A table of maximum atomic spin moments for crystals that contain iron

We calculated the maximum atomic spin moments of 9 crystals that contain iron with PBE in VASP 6.6.1, and the results are listed below. The mean atomic mass is included for reference and follows from the formula alone.

| crystal | structure | mean atomic mass (u) | max. spin moment of an atom (μB) |
|---|---|---|---|
| FeCo6Pt7 | P4/mmm | 126.79 | 2.95 |
| TaV2Fe9 | P4/mmm | 65.45 | 2.45 |
| La5Al15Fe4Au | I4mm | 60.79 | 1.94 |
| Fe2CoNi2 | Cm | 57.60 | 2.64 |
| Fe3RhN | Pm-3m | 56.89 | 2.59 |
| SrHfFe2O6 | R3 | 47.38 | 3.73 |
| LiMnFeNi | Pmmm | 44.10 | 3.45 |
| Mn3Fe2O5 | R-3m | 35.65 | 4.32 |
| MgFe2O4 | spinel | 28.57 | 3.93 |

Of all the crystals in the table, Mn3Fe2O5 has the largest maximum atomic spin moment at 4.32 μB, while La5Al15Fe4Au has the smallest maximum atomic spin moment at 1.94 μB. If you sort the crystals by maximum atomic spin moment, the mean atomic mass generally falls as you go, if not at every single step. Not every crystal fits, though. FeCo6Pt7 has a larger maximum atomic spin moment than La5Al15Fe4Au (2.95 μB against 1.94 μB), yet a higher mean atomic mass (126.79 u against 60.79 u). The mean maximum atomic spin moment is 3.99 μB among the 3 crystals that contain oxygen, compared with 2.67 μB among the rest.